This table lists degree of spin polarisation near the Fermi level and maximum atomic spin moment for 9 crystals of space group Cmmm, all calculated with r2SCAN in the unnamed code. For the structures, we started from ones relaxed with PBE.

```
crystal    degree of spin polarisation (%)  max. spin moment of an atom (μB)
TiVO4                                  100                               0.8
NiCuF4                                 100                               1.7
Cu2AgF4                                100                               0.4
TaVO4                                  100                               1.5
TiRuO4                                  92                               1.2
TiTaO4                                  75                               0.4
FeCo                                    48                               2.9
Ag2Pt3Ru5                               16                               1.3
Ag2Ir3Ru5                                8                               1.3
```

Sorting by degree of spin polarisation near the Fermi level doesn't put maximum atomic spin moment in any recognisable order here.